For 6 sulfur-doped crystals, we calculated the maximum atomic spin moment and gap between filled and empty levels with r2SCAN+D3(BJ) in the unnamed code, and the results are collected below.

```
crystal,crystal structure,defect,max. spin moment of an atom (μB),gap between filled and empty levels (eV)
BN,–,"S-doped, sheet, cell of 32 atoms",0.05,0.92
AgNO2,Imm2,"S-doped, cell of 32 atoms",0.14,0.78
ZrI2Cl2,P2/c,"S-doped, cell of 30 atoms",0.42,0.75
Ta2VO6,P4_2/mnm,"S-doped, cell of 36 atoms",2.25,0.34
LuYO2F2,R3m,"S-doped, cell of 24 atoms",0.38,0.00
K3I2Cl,P-3m1,"S-doped, cell of 24 atoms",0.79,0.00
```

The maximum atomic spin moment ranges from 0.05 μB for S-doped BN up to 2.25 μB for S-doped Ta2VO6. A larger maximum atomic spin moment tends to go with a smaller gap between filled and empty levels, although not in every case. This does not hold for S-doped Ta2VO6 and S-doped LuYO2F2. The maximum atomic spin moment of S-doped Ta2VO6 is larger (2.25 μB against 0.38 μB), but its gap between filled and empty levels of 0.34 eV is larger than the 0.00 eV of S-doped LuYO2F2.